### Films that contain magnesium: calculated electron affinity, band gap and ionisation energy

The following table gives the electron affinity, band gap and ionisation energy for 10 films that contain magnesium. These values come from HSE06 calculations carried out in VASP. The geometries entering these calculations had been relaxed with PBEsol.

| crystal | crystal structure | film | electron affinity (eV) | band gap (eV) | ionisation energy (eV) |
|---|---|---|---|---|---|
| Mg2SnS3(010) | Immm | 11.0 Å | 2.4 | 2.34 | 4.7 |
| Mg2ZnO3(10-10) | P-3m1 | 7.8 Å | 3.8 | 1.17 | 5.0 |
| Mg3Te2S(11-20) | P-3m1 | 4.0 Å | 3.1 | 2.45 | 5.6 |
| MgS2(11-20) | R-3m | 9.8 Å | 3.5 | 2.17 | 5.6 |
| MgZnHgTe3(11-20) | P3m1 | 6.7 Å | 3.4 | 2.29 | 5.7 |
| MgTe(11-20) | wurtzite | 6.8 Å | 2.9 | 3.49 | 6.3 |
| Mg2Zn2TeSe3(11-20) | – | 8 Å, Te at the surface | 3.2 | 3.18 | 6.4 |
| MgO(10-10) | wurtzite | 17.2 Å | 2.1 | 4.40 | 6.5 |
| MgHg2SeS2(11-20) | P3m1 | 4.2 Å | 3.3 | 3.32 | 6.6 |
| MgCdSnO4(010) | – | 10 Å, Mg at the surface | 4.8 | 2.83 | 7.6 |

The largest band gap in the set belongs to MgO(10-10), at 4.40 eV, while Mg2ZnO3(10-10) has the smallest band gap, at 1.17 eV. A higher ionisation energy is, in most cases, accompanied by a larger band gap.

The trend does not hold for MgCdSnO4(010) and MgTe(11-20). Although the ionisation energy of MgCdSnO4(010) is higher (7.6 eV compared with 6.3 eV), its band gap is smaller, at 2.83 eV against 3.49 eV. Separating the 3 crystals that contain zinc from the rest gives a mean band gap of 2.21 eV for this group and 3.00 eV for the remainder.